### Calculated maximum shift of a host atom, maximum atomic spin moment and outward shift of the neighbours of tellurium vacancies

Calculated maximum shift of a host atom, maximum atomic spin moment and outward shift of the neighbours for 6 tellurium vacancies. Method: rVV10. Code: unnamed code.

```
crystal     crystal structure                                      defect  max. shift of a host atom (Å)  max. spin moment of an atom (μB)  mean outward shift of neighbours (Å)
V2Mo2Te7Se               P3m1  Te vacancy (site 6 of 7), cell of 35 atoms                            1.7                             1.613                                 0.492
Mo2Te3Se                 P3m1  Te vacancy (site 2 of 6), cell of 35 atoms                            1.8                             0.534                                 0.487
WMo3Te8                 P-6m2  Te vacancy (site 4 of 4), cell of 35 atoms                            1.8                             0.539                                 0.481
WMo3Te7Se                P3m1  Te vacancy (site 1 of 7), cell of 35 atoms                            1.8                             0.536                                 0.480
VMoTe3S                  P3m1  Te vacancy (site 1 of 3), cell of 23 atoms                            1.2                             0.313                                 0.420
W3MoTe4Se4                 Pm  Te vacancy (site 2 of 4), cell of 23 atoms                            0.1                             0.011                                −0.077
```

For maximum atomic spin moment, the Te vacancy in V2Mo2Te7Se is at the top with 1.613 μB and the Te vacancy in W3MoTe4Se4 at the bottom with 0.011 μB. Sorting by outward shift of the neighbours roughly sorts by maximum atomic spin moment too. A larger outward shift of the neighbours mostly goes with a larger maximum atomic spin moment. The Te vacancy in Mo2Te3Se is an exception with respect to the Te vacancy in WMo3Te8. Its outward shift of the neighbours is larger (0.487 Å against 0.481 Å), but its maximum atomic spin moment is smaller (0.534 μB against 0.539 μB). 3 crystals contain tungsten. Their mean maximum atomic spin moment is 0.362 μB. The others average 0.820 μB. Outward shift of the neighbours is almost equal for the Te vacancy in V2Mo2Te7Se and the Te vacancy in Mo2Te3Se, at 0.492 Å and 0.487 Å. But maximum atomic spin moment is 1.613 μB for the Te vacancy in V2Mo2Te7Se and 0.534 μB for the Te vacancy in Mo2Te3Se.